## Point defects in crystals that contain magnesium compared by maximum shift of a host atom, outward shift of the neighbours and defect formation energy

The maximum shift of a host atom, outward shift of the neighbours and defect formation energy listed here for 11 point defects in crystals that contain magnesium are calculated values (PET-OMat-S, UPET).

```
crystal       crystal structure                                                                        defect  max. shift of a host atom (Å)  mean outward shift of neighbours (Å)  defect formation energy (eV)
MgZnCdO3                     Cm  Mg-on-Zn antisite, +1% biaxial strain in the (11-20) plane, cell of 24 atoms                           0.03                                -0.022                         -2.78
MgSiN2                    I-42d                                                  Si vacancy, cell of 31 atoms                           0.33                                 0.323                         11.02
MgZnO2                     P3m1                                                  Zn vacancy, cell of 35 atoms                           0.27                                 0.209                          5.59
Mg4ZrSi2SnN8                 P1                             Sn-on-Si antisite (site 2 of 2), cell of 32 atoms                           0.29                                 0.263                          3.67
Mg3AsP                     Pmm2                                            As-on-P antisite, cell of 30 atoms                           0.10                                 0.042                          0.10
Mg3Zn2O5                   R-3m                                    Mg vacancy (site 2 of 2), cell of 39 atoms                           0.13                                 0.133                          6.91
Mg2SiSnN4                   I-4                                           Si-on-Sn antisite, cell of 32 atoms                           0.28                                -0.278                         -2.78
MgZnSiGeO6                   R3                                                  Ge vacancy, cell of 39 atoms                           0.37                                 0.223                          9.47
Mg3As2                 P4_2/nmc                                    Mg vacancy (site 3 of 3), cell of 39 atoms                           0.27                                 0.039                          2.84
MgCd3Te4                   P3m1                                    Te vacancy (site 1 of 4), cell of 31 atoms                           1.40                                 0.097                          2.53
Mg2AsH                   P4/mmm                                                  As vacancy, cell of 31 atoms                           0.09                                -0.025                          3.21
```

No crystal in the table exceeds the Si vacancy in MgSiN2 in outward shift of the neighbours (0.323 Å), and none falls below the Si-on-Sn antisite in Mg2SiSnN4 (-0.278 Å). Sorting by outward shift of the neighbours roughly sorts by defect formation energy as well, with higher defect formation energies mostly among crystals of larger outward shift of the neighbours. Not every pair fits. Although the outward shift of the neighbours of the As-on-P antisite in Mg3AsP is larger than that of the As vacancy in Mg2AsH (0.042 Å, -0.025 Å), its defect formation energy, 0.10 eV, is lower than the 3.21 eV of the As vacancy in Mg2AsH. The defects are neutral, and their energies are for atoms exchanged with the pure elements.